Here we collect 7 crystals that contain bismuth and list their minimum direct gap, mean nearest-neighbour distance and density. All values were calculated with LDA, using CP2K.

| crystal | structure | minimum direct gap (eV) | mean nearest-neighbour distance (Å) | density (g/cm³) |
|---|---|---|---|---|
| CsBiF4 | R-3m | 4.415 | 2.402 | 6.127 |
| ZrCoBi | half-Heusler | 1.706 | 2.640 | 10.525 |
| BiSbO4 | Cmmm | 1.605 | 2.058 | 7.667 |
| ScBiTeSe2 | R3m | 0.692 | 2.795 | 6.748 |
| CaMg2BiAs | P3m1 | 0.621 | 2.797 | 4.856 |
| Bi3Te2Se | P3m1 | 0.211 | 3.015 | 8.476 |
| SnBi4Te7 | P-3m1 | 0.206 | 3.082 | 7.834 |

For this set of crystals, mean nearest-neighbour distance and density appear to be unrelated. Of all the crystals listed, ZrCoBi has the highest density (10.525 g/cm³) and CaMg2BiAs the lowest (4.856 g/cm³).